Calculated minimum direct gap and effective electron mass of crystals of space group P2/m that contain oxygen

In the following table, 11 crystals of space group P2/m that contain oxygen are compared by their minimum direct gap and effective electron mass, each value calculated with PBEsol in CP2K. All calculations start from structures relaxed earlier with r2SCAN.

```json
[
  {"crystal": "SiGe3O8", "minimum direct gap (eV)": 2.138, "electron mass (mₑ)": 0.28},
  {"crystal": "Zr3SiO8", "minimum direct gap (eV)": 2.542, "electron mass (mₑ)": 0.67},
  {"crystal": "HfCd4SiO8", "minimum direct gap (eV)": 1.169, "electron mass (mₑ)": 0.20},
  {"crystal": "HfZn4SnO8", "minimum direct gap (eV)": 1.660, "electron mass (mₑ)": 0.24},
  {"crystal": "Mg4HfSnO8", "minimum direct gap (eV)": 3.539, "electron mass (mₑ)": 0.38},
  {"crystal": "HfGe4SnO8", "minimum direct gap (eV)": 1.571, "electron mass (mₑ)": 0.61},
  {"crystal": "SiSn3O8", "minimum direct gap (eV)": 1.274, "electron mass (mₑ)": 0.21},
  {"crystal": "Bi4S3O3", "minimum direct gap (eV)": 0.440, "electron mass (mₑ)": 0.26},
  {"crystal": "ZrHf3O8", "minimum direct gap (eV)": 3.666, "electron mass (mₑ)": 0.90},
  {"crystal": "Cd4SiGeO8", "minimum direct gap (eV)": 0.710, "electron mass (mₑ)": 0.16},
  {"crystal": "Y4S3O3", "minimum direct gap (eV)": 0.784, "electron mass (mₑ)": 0.36}
]
```

On the whole, a larger minimum direct gap goes with a larger effective electron mass in this table. HfCd4SiO8 and Bi4S3O3 run against this tendency: the minimum direct gap of HfCd4SiO8 is larger (1.169 eV against 0.440 eV), yet its effective electron mass is smaller (0.20 mₑ against 0.26 mₑ). Of all the entries, ZrHf3O8 reaches the largest minimum direct gap and Bi4S3O3 the smallest minimum direct gap, at 3.666 eV and 0.440 eV respectively.